Crystals of space group I4/m that contain oxygen: calculated net spin moment per atom and density of states near the Fermi level

The table below lists the net spin moment per atom and density of states near the Fermi level of 6 crystals of space group I4/m that contain oxygen, calculated with LDA in SIESTA. The mean atomic mass in the table is not a calculated result but follows directly from the chemical formula.

| crystal | net moment per atom (μB) | DOS within 0.2 eV of the Fermi level (states/eV per atom) | mean atomic mass (u) |
|---|---|---|---|
| MnAlBi2O6 | 0.39 | 0.136 | 60 |
| Sr2RuSnO6 | 0.20 | 0.490 | 49 |
| Ca2VSbO6 | 0.16 | 0.566 | 35 |
| AlFeBi2O6 | 0.10 | 0.480 | 60 |
| AlRuBi2O6 | 0.09 | 0.502 | 64 |
| Ca2VAsO6 | 0.00 | 0.142 | 30 |

The largest net spin moment per atom in the table belongs to MnAlBi2O6 (0.39 μB), the smallest to Ca2VAsO6 (0.00 μB). Knowing the net spin moment per atom of a crystal in this table gives no clear indication of its mean atomic mass.